### Layer spacing and interlayer binding energy for sheets that contain sulfur

Here we collect 10 sheets that contain sulfur. For each one the table gives the layer spacing and interlayer binding energy, calculated with MACE-MPA-0+D3(BJ) using MACE 0.3.16.

\begin{tabular}{lrrr}
\hline
crystal & form & layer spacing (Å) & binding energy of the two layers (J/m²) \\
\hline
MoS2 & turned 180°, S over Mo & 6.13 & 0.555 \\
InS & parallel, S over In & 8.27 & 0.312 \\
ZrS2 & parallel, S over a deeper S & 5.75 & 0.428 \\
GaInSeS & turned 180°, Se over Ga & 8.16 & 0.327 \\
WS2 & parallel, S over S & 6.63 & 0.336 \\
MoTeS & turned 180°, S over Mo & 6.61 & 0.508 \\
SnS2 & parallel, S over a deeper S & 5.56 & 0.402 \\
GaInS2 & parallel, S over a hollow & 7.98 & 0.318 \\
Ga2SeS & parallel, S over Se & 8.39 & 0.188 \\
BiSbTe2S & turned 180°, Te over Sb & 9.97 & 0.392 \\
\hline
\end{tabular}

On the whole, a higher interlayer binding energy goes with a smaller layer spacing in this table. Expect some exceptions. An example that breaks the pattern: BiSbTe2S (interlayer binding energy 0.392 J/m², layer spacing 9.97 Å) and GaInS2 (interlayer binding energy 0.318 J/m², layer spacing 7.98 Å). Although the interlayer binding energy of BiSbTe2S is higher, its layer spacing is larger. The mean interlayer binding energy is 0.278 J/m² for the 3 crystals that contain gallium and 0.419 J/m² for all others. The interlayer binding energy ranges from 0.188 J/m² for Ga2SeS up to 0.555 J/m² for MoS2.